## Values of density of states near the Fermi level and mean nearest-neighbour distance in crystals with the rock-salt structure that contain selenium

The table below lists the density of states near the Fermi level and mean nearest-neighbour distance of 7 crystals with the rock-salt structure that contain selenium, all calculated with LDA in CP2K.

| crystal | DOS within 0.2 eV of the Fermi level (states/eV per atom) | mean nearest-neighbour distance (Å) |
|---|---|---|
| CuSe | 0.472 | 2.5122 |
| GaSe | 0.377 | 2.6965 |
| VSe | 1.657 | 2.5709 |
| HgSe | 0.500 | 2.8139 |
| LaSe | 0.501 | 2.9971 |
| CdSe | 0.330 | 2.7963 |
| MnSe | 0.535 | 2.5998 |

We find no clear relation between the density of states near the Fermi level and the mean nearest-neighbour distance in this table. Of all the entries, VSe reaches the highest density of states near the Fermi level (1.657 states/eV per atom), while CdSe has the lowest density of states near the Fermi level (0.330 states/eV per atom).